# Minimum optical phonon frequency and shear modulus of crystals that contain manganese

For 10 crystals that contain manganese, the minimum optical phonon frequency and shear modulus were calculated at the MACE-MPA-0 level in MACE. The results are tabulated below.

```
crystal             min. optical phonon at Γ (cm⁻¹)  shear modulus (GPa)
Ba2MnCoO6 (P4/mmm)                             -137                   58
MnMo2Si (Heusler)                               -61                   44
VMn3O8 (Pmmm)                                   -53                   75
Mn2W (P6_3/mmc)                                  56                   90
MnPbO4 (Cmmm)                                    70                   58
MnFeCo9Pt (P3m1)                                 81                   83
NbMnC2 (P6_3/mmc)                                91                  114
MnNi6Pt (Pmm2)                                  105                   77
MnCo2Ni5 (Cmmm)                                 115                   99
MnFeNiPt (Pmmm)                                 146                   90
```

The shear modulus was highest for NbMnC2 (114 GPa) and lowest for MnMo2Si (44 GPa). As a rule, where the shear modulus was higher, the minimum optical phonon frequency was higher too. The trend did not hold for Mn2W compared with MnNi6Pt. Although Mn2W had the higher shear modulus (90 GPa versus 77 GPa), its minimum optical phonon frequency (56 cm⁻¹) was lower than that of MnNi6Pt (105 cm⁻¹). The mean shear modulus was 64 GPa among the 3 crystals that contain oxygen and 85 GPa among the rest. The phonon frequencies were tabulated with imaginary values listed as negative numbers. Where a negative frequency appeared, the structure was judged not to be stable in this form.